# Crystals of two elements: degree of spin polarisation near the Fermi level and net spin moment per atom

I run vdW-DF2 calculations in SIESTA for 11 crystals of two elements, and the table shows the resulting degree of spin polarisation near the Fermi level and net spin moment per atom. Before these calculations, PBEsol serves to relax the crystal structures.

| crystal | structure | degree of spin polarisation (%) | net moment per atom (μB) |
|---|---|---|---|
| VO2 | P4_2/mnm | 98 | 0.333 |
| VO2 | rutile | 98 | 0.333 |
| NiPd | R-3m | 79 | 0.513 |
| Co4Ni | C2/m | 74 | 1.407 |
| MnNi | CsCl type | 70 | 2.152 |
| Fe3Ni2 | R-3m | 69 | 1.829 |
| FePd3 | P4/mmm | 47 | 0.970 |
| FeCo2 | R3m | 40 | 1.867 |
| Mn3Ga | Pm-3n | 38 | 0.317 |
| MnSb | NiAs type | 27 | 1.510 |
| MnPt7 | Cmmm | 19 | 0.557 |

Mn3Ga has the smallest net spin moment per atom, 0.317 μB, and MnNi the largest, 2.152 μB. Here the degree of spin polarisation near the Fermi level and the net spin moment per atom seem unrelated, at least in any way the table makes clear. The crystals that contain iron (3 of them) have a mean net spin moment per atom of 1.555 μB, the others one of 0.890 μB.